Below are the lattice parameter a, formation energy and density of states near the Fermi level for 9 crystals of space group I4/mmm that contain ruthenium. All values come from AM05 calculations that I ran in VASP 6.6.1.

```
crystal    a (Å)  formation energy (eV/atom)  DOS within 0.2 eV of the Fermi level (states/eV per atom)
AgRu3     3.7664                        0.55                                                      1.268
Ti3Ru4    3.0356                       −0.23                                                      1.019
Ta2CuRu   3.9720                       −0.05                                                      0.706
Ta2PtRu   4.0289                       −0.47                                                      0.656
ThRu2Pb2  4.5344                        0.18                                                      0.527
ThRu2Sn2  4.4759                       −0.30                                                      0.496
ThRu2Si2  4.1719                       −0.97                                                      0.488
ThRu2Ge2  4.2453                       −0.70                                                      0.486
ThGa2Ru2  4.3908                       −0.47                                                      0.446
```

Of all entries, AgRu3 shows the highest density of states near the Fermi level (1.268 states/eV per atom), while ThGa2Ru2 shows the lowest density of states near the Fermi level (0.446 states/eV per atom). I see a tendency for the formation energy to follow the density of states near the Fermi level: where the density of states near the Fermi level is higher, the formation energy is mostly higher too. An example against the trend: Ti3Ru4 has a higher density of states near the Fermi level than ThRu2Pb2, 1.019 states/eV per atom compared with 0.527 states/eV per atom, and still a lower formation energy, −0.23 eV/atom compared with 0.18 eV/atom. Averaged over the 5 crystals that contain thorium, the density of states near the Fermi level is 0.489 states/eV per atom, against 0.912 states/eV per atom for the rest. The density of states near the Fermi level of ThRu2Sn2, 0.496 states/eV per atom, is close to that of ThRu2Si2, 0.488 states/eV per atom. Their formation energies are not close: −0.30 eV/atom for ThRu2Sn2 and −0.97 eV/atom for ThRu2Si2.